# Crystals that contain silicon: density of states near the Fermi level, mean nearest-neighbour distance and formation energy

For 11 crystals that contain silicon we calculated the density of states near the Fermi level, mean nearest-neighbour distance and formation energy with PBE, using CP2K, and the results are collected in the following table.

| crystal | structure | DOS within 0.2 eV of the Fermi level (states/eV per atom) | mean nearest-neighbour distance (Å) | formation energy (eV/atom) |
|---|---|---|---|---|
| CoSi | rock salt | 0.8 | 2.329 | 0.1908 |
| VWSi2 | Pmmm | 0.7 | 2.521 | -0.0725 |
| ZrTiSi2 | P-6m2 | 0.2 | 2.553 | -0.6849 |
| Zr3TiSi4 | Pm | 0.3 | 2.582 | -0.8832 |
| MgSi2B2 | Pnnm | 0.2 | 2.102 | 0.1890 |
| SiGe2PbN4 | I-4 | 0.0 | 1.977 | 0.0780 |
| TiWSiC | R3m | 0.7 | 2.249 | -0.3654 |
| HfMoSi | P3m1 | 0.5 | 2.540 | -0.1023 |
| CoSi | P6_3/mmc | 0.9 | 2.245 | 0.1663 |
| PdPt3Si2Ge2 | Pm | 0.3 | 2.459 | -0.5135 |
| Ni4PtSi5 | P4/mmm | 0.3 | 2.482 | -0.2153 |

On the whole, the formation energy goes down as the mean nearest-neighbour distance goes up: where the mean nearest-neighbour distance is larger, the formation energy tends to be lower. The tendency does not hold everywhere. Compare CoSi (rock salt) and SiGe2PbN4: the mean nearest-neighbour distance is 2.329 Å for CoSi (rock salt) and 1.977 Å for SiGe2PbN4, while the formation energy is 0.1908 eV/atom for CoSi (rock salt) and 0.0780 eV/atom for SiGe2PbN4, so the formation energy of CoSi (rock salt) is higher. CoSi (rock salt) has the highest formation energy here, 0.1908 eV/atom, while Zr3TiSi4 has the lowest formation energy, -0.8832 eV/atom.